# Films that contain indium: band gap, ionisation energy and mean nearest-neighbour distance

Below are 6 films that contain indium with their band gap, ionisation energy and mean nearest-neighbour distance. Each value was calculated in SIESTA with PBE+D3(BJ).

```
crystal          crystal structure    film  band gap (eV)  ionisation energy (eV)  mean nearest-neighbour distance (Å)
GaInO3(10-11)                  R-3   8.6 Å            1.0                   6.165                               1.9549
InP(110)               zinc blende  12.5 Å            1.2                   5.043                               2.5564
In2AsP(11-20)                  R3m   8.6 Å            1.1                   4.932                               2.5869
In2CuPS2(100)                I-4m2   4.0 Å            0.9                   4.925                               2.4087
GaInSb2(11-20)                P3m1   4.5 Å            1.4                   4.903                               2.7003
AlInBiSb(11-20)                R3m   4.6 Å            1.0                   4.486                               2.7390
```

Sorting by mean nearest-neighbour distance roughly reverses the order by ionisation energy. Crystals with a larger mean nearest-neighbour distance mostly have a lower ionisation energy. The trend does not hold for InP(110) and In2CuPS2(100). Mean nearest-neighbour distance: 2.5564 Å for InP(110), 2.4087 Å for In2CuPS2(100). Ionisation energy: 5.043 eV for InP(110), 4.925 eV for In2CuPS2(100). So InP(110) has the larger mean nearest-neighbour distance, but its ionisation energy is higher. The highest ionisation energy belongs to GaInO3(10-11) (6.165 eV). The lowest ionisation energy belongs to AlInBiSb(11-20) (4.486 eV).